The table lists 12 crystals of two elements. For each one it gives the mean nearest-neighbour distance and density. All values were calculated with PBEsol in VASP.

```
crystal          mean nearest-neighbour distance (Å)  density (g/cm³)
Ca3P2 (P-3m1)                                 2.8631            2.392
Al7Cu (C2/m)                                  2.7512            3.392
VSi (Pnma)                                    2.4050            5.106
GaGe (wurtzite)                               2.4234            5.317
VC (WC type)                                  2.0940            5.777
La2Ni3 (Cmce)                                 2.6408            8.246
Mn2Cr (Fmmm)                                  2.3968            8.368
HfO2 (I4/m)                                   1.9726            8.394
FeCo3 (R-3m)                                  2.4481            9.145
Co4Ni3 (I4/mmm)                               2.4376            9.423
Co7Ni2 (P-31m)                                2.4321            9.439
MoSn2 (P6_222)                                2.8824            9.629
```

In this set, the mean nearest-neighbour distance does not track the density. The two seem unrelated. La2Ni3 and HfO2 have nearly the same density, 8.246 g/cm³ and 8.394 g/cm³. Their mean nearest-neighbour distance differs clearly, though: 2.6408 Å against 1.9726 Å.